The table below lists the minimum direct gap and effective electron mass of 11 crystals that contain tin, all calculated with LDA in VASP. Before these calculations, all structures had been relaxed using PBE+D3(BJ).

\begin{tabular}{lrrr}
\hline
crystal & structure & minimum direct gap (eV) & electron mass (mₑ) \\
\hline
SrCa2SnF8 & P4mm & 3.713 & 1.276 \\
HfSn2Se2S4 & Cm & 0.807 & 0.836 \\
Ca2CdSnF8 & P4mm & 3.081 & 0.778 \\
ZrSn3S8 & P2/m & 0.762 & 0.533 \\
PtSnS4 & P2/m & 0.979 & 0.435 \\
Ca2CdSnCl8 & P4mm & 2.177 & 0.430 \\
PtSn2S6 & P-3m1 & 1.391 & 0.400 \\
Sn3Se2S4 & P-1 & 0.967 & 0.332 \\
Sn3Se2S4 & P-3m1 & 1.003 & 0.324 \\
Sn3Se2S4 & P3m1 & 1.017 & 0.322 \\
MgSn3O4 & I4mm & 1.831 & 0.310 \\
\hline
\end{tabular}

The table shows no clear relationship between the effective electron mass and the minimum direct gap.